**Band gap, ionisation energy and electron affinity across sheets that contain oxygen**

The table below lists the band gap, ionisation energy and electron affinity of 14 sheets that contain oxygen, calculated with LDA in GPAW 26.7.0. All calculations start from structures that had already been relaxed with PBE+D3(BJ).

```json
[
  {"crystal": "NbI2O", "form": "single layer", "band gap (eV)": 0.7, "ionisation energy (eV)": 5.269, "electron affinity (eV)": 4.6},
  {"crystal": "NbIBrO", "form": "2 layers", "band gap (eV)": 0.7, "ionisation energy (eV)": 5.418, "electron affinity (eV)": 4.8},
  {"crystal": "WMoO4", "form": "2 layers", "band gap (eV)": 0.9, "ionisation energy (eV)": 6.696, "electron affinity (eV)": 5.8},
  {"crystal": "Ti2CO2", "form": "single layer", "band gap (eV)": 1.0, "ionisation energy (eV)": 7.104, "electron affinity (eV)": 6.1},
  {"crystal": "CdPb3O4", "form": "single layer", "band gap (eV)": 1.4, "ionisation energy (eV)": 4.252, "electron affinity (eV)": 2.8},
  {"crystal": "PbO", "form": "4 layers", "band gap (eV)": 1.8, "ionisation energy (eV)": 4.927, "electron affinity (eV)": 3.2},
  {"crystal": "BiClO", "form": "single layer", "band gap (eV)": 2.5, "ionisation energy (eV)": 7.451, "electron affinity (eV)": 4.9},
  {"crystal": "Mg4H2O5", "form": "single layer", "band gap (eV)": 2.7, "ionisation energy (eV)": 3.841, "electron affinity (eV)": 1.1},
  {"crystal": "Hg2SiO4", "form": "single layer", "band gap (eV)": 2.8, "ionisation energy (eV)": 6.801, "electron affinity (eV)": 4.0},
  {"crystal": "YIO", "form": "single layer", "band gap (eV)": 3.4, "ionisation energy (eV)": 6.458, "electron affinity (eV)": 3.1},
  {"crystal": "As2O3", "form": "2 layers", "band gap (eV)": 3.5, "ionisation energy (eV)": 6.009, "electron affinity (eV)": 2.6},
  {"crystal": "Na2SnH6O6", "form": "2 layers", "band gap (eV)": 3.5, "ionisation energy (eV)": 5.993, "electron affinity (eV)": 2.5},
  {"crystal": "HfO2", "form": "3 layers", "band gap (eV)": 4.5, "ionisation energy (eV)": 8.387, "electron affinity (eV)": 3.9},
  {"crystal": "Si3As2O9", "form": "2 layers", "band gap (eV)": 5.0, "ionisation energy (eV)": 6.565, "electron affinity (eV)": 1.6}
]
```

A larger electron affinity tends to come with a smaller band gap in this table. HfO2 does not fit this tendency. Its electron affinity is larger than that of Mg4H2O5 (3.9 eV against 1.1 eV), yet its band gap is larger (4.5 eV against 2.7 eV).

The same break in the trend shows up for Hg2SiO4 and CdPb3O4. Although Hg2SiO4 has the larger electron affinity of the two (4.0 eV versus 2.8 eV), its band gap (2.8 eV) is larger than that of CdPb3O4 (1.4 eV). The largest electron affinity belongs to Ti2CO2, and the smallest to Mg4H2O5.